The table below lists the density of states near the Fermi level and work function of 8 films with (001) faces, all calculated with r2SCAN in GPAW 26.7.0. These calculations start from structures that had already been relaxed with PBE.

| crystal | crystal structure | film | DOS within 0.2 eV of the Fermi level (states/eV per atom) | work function (eV) |
|---|---|---|---|---|
| HfN(001) | rock salt | 6.8 Å | 0.323 | 2.2 |
| W2Mo3(001) | – | 8 Å, W at the surface | 1.286 | 4.1 |
| In(001) | bcc | 5.7 Å | 0.566 | 4.2 |
| TiGe2(001) | Fddd | 11.0 Å | 0.685 | 4.2 |
| Al2Ga(001) | Immm | 17.4 Å | 0.438 | 4.3 |
| Mo3Ge4As2(001) | – | 12 Å, As at the surface | 0.755 | 4.8 |
| Rh(001) | – | 12 Å, Rh at the surface | 1.443 | 5.0 |
| Au(001) | fcc | 10.4 Å | 0.282 | 5.1 |

The work function does not follow the density of states near the Fermi level in any clear way in this set. Of all the entries, Au(001) shows the largest work function (5.1 eV) and HfN(001) the smallest (2.2 eV).